Listed here are 14 films that contain copper together with their surface energy and mean nearest-neighbour distance, each obtained from a SevenNet-0 calculation in SevenNet 0.13.0.

```json
[
  {"crystal": "NiCu(11-20)", "crystal structure": "R-3m", "film": "8.8 Å", "surface energy (J/m²)": 1.7, "mean nearest-neighbour distance (Å)": 2.420},
  {"crystal": "AlCuTe2(110)", "crystal structure": "I-42d", "film": "4.3 Å", "surface energy (J/m²)": 0.2, "mean nearest-neighbour distance (Å)": 2.592},
  {"crystal": "TiCu(001)", "crystal structure": "P4/nmm", "film": "11.8 Å", "surface energy (J/m²)": 2.1, "mean nearest-neighbour distance (Å)": 2.571},
  {"crystal": "CoCuSi2(100)", "crystal structure": "Pmn2_1", "film": "3.4 Å", "surface energy (J/m²)": 1.2, "mean nearest-neighbour distance (Å)": 2.235},
  {"crystal": "CuI(10-10)", "crystal structure": "wurtzite", "film": "3.6 Å", "surface energy (J/m²)": 0.1, "mean nearest-neighbour distance (Å)": 2.528},
  {"crystal": "Al2CuAg(11-20)", "crystal structure": "R3m", "film": "8.6 Å", "surface energy (J/m²)": 0.9, "mean nearest-neighbour distance (Å)": 2.571},
  {"crystal": "GaCuO2(10-10)", "crystal structure": "R-3m", "film": "6.0 Å", "surface energy (J/m²)": 1.3, "mean nearest-neighbour distance (Å)": 1.856},
  {"crystal": "GaInCu2O4(11-20)", "crystal structure": "P-3m1", "film": "8.0 Å", "surface energy (J/m²)": 0.6, "mean nearest-neighbour distance (Å)": 1.901},
  {"crystal": "GaCuS2(11-20)", "crystal structure": "P3m1", "film": "5.6 Å", "surface energy (J/m²)": 0.3, "mean nearest-neighbour distance (Å)": 2.249},
  {"crystal": "Co3NiCu2(100)", "crystal structure": "C2/m", "film": "6.2 Å", "surface energy (J/m²)": 1.6, "mean nearest-neighbour distance (Å)": 2.416},
  {"crystal": "InCuO2(11-20)", "crystal structure": "R3m", "film": "6.9 Å", "surface energy (J/m²)": 0.4, "mean nearest-neighbour distance (Å)": 1.980},
  {"crystal": "CuAu3(311)", "crystal structure": "Cu3Au type", "film": "4.8 Å", "surface energy (J/m²)": 0.9, "mean nearest-neighbour distance (Å)": 2.583},
  {"crystal": "CuAu3Sn4(100)", "crystal structure": "C2/m", "film": "16.1 Å", "surface energy (J/m²)": 0.5, "mean nearest-neighbour distance (Å)": 2.718},
  {"crystal": "NiCu2Sn(010)", "crystal structure": "P2_1/m", "film": "4.3 Å", "surface energy (J/m²)": 0.9, "mean nearest-neighbour distance (Å)": 2.534}
]
```

Whatever the mean nearest-neighbour distance, the surface energy varies without any evident dependence on it in this set. Of the crystals in the table, CuAu3Sn4(100) has the largest mean nearest-neighbour distance, at 2.718 Å, and GaCuO2(10-10) has the smallest, at 1.856 Å.